**Maximum shift of a host atom and outward shift of the neighbours in point defects in crystals that contain caesium**

The maximum shift of a host atom and outward shift of the neighbours shown here were calculated for 9 point defects in crystals that contain caesium with UPET at the PET-OMat-S level.

<table>
<tr><th>crystal</th><th>crystal structure</th><th>defect</th><th>max. shift of a host atom (Å)</th><th>mean outward shift of neighbours (Å)</th></tr>
<tr><td>Cs2PtC2</td><td>P-3m1</td><td>C vacancy, cell of 29 atoms</td><td>0.068</td><td>0.07</td></tr>
<tr><td>Cs2NbF6</td><td>P-3m1</td><td>Cs vacancy, cell of 26 atoms</td><td>0.232</td><td>0.08</td></tr>
<tr><td>CsRbZrCl6</td><td>F-43m</td><td>Rb vacancy, cell of 35 atoms</td><td>0.099</td><td>0.10</td></tr>
<tr><td>Cs2Se</td><td>Pnma</td><td>Cs vacancy (4-fold site), cell of 23 atoms</td><td>0.360</td><td>0.11</td></tr>
<tr><td>Cs4PCl</td><td>Pmc2_1</td><td>Cl vacancy, cell of 23 atoms</td><td>0.222</td><td>0.07</td></tr>
<tr><td>Cs3La3Si2I4</td><td>Cc</td><td>Si vacancy (site 1 of 2), cell of 23 atoms</td><td>0.358</td><td>0.21</td></tr>
<tr><td>CsTeSeO6</td><td>Imma</td><td>Cs vacancy, cell of 35 atoms</td><td>0.108</td><td>-0.01</td></tr>
<tr><td>Cs2PdCl4</td><td>P4/mmm</td><td>Cl vacancy, cell of 27 atoms</td><td>0.267</td><td>0.21</td></tr>
<tr><td>Cs2CrAgCl6</td><td>P-3m1</td><td>Cl vacancy, cell of 29 atoms</td><td>0.269</td><td>0.14</td></tr>
</table>

Most crystals with a larger outward shift of the neighbours also have a larger maximum shift of a host atom, with some exceptions. Compare the Cl vacancy in Cs2PdCl4 and the Cs vacancy in Cs2Se. With 0.21 Å, the outward shift of the neighbours of the Cl vacancy in Cs2PdCl4 is larger than the 0.11 Å of the Cs vacancy in Cs2Se, yet its maximum shift of a host atom, 0.267 Å, is smaller than 0.360 Å. No crystal in the table exceeds the maximum shift of a host atom of the Cs vacancy in Cs2Se, 0.360 Å, and none falls below that of the C vacancy in Cs2PtC2, 0.068 Å.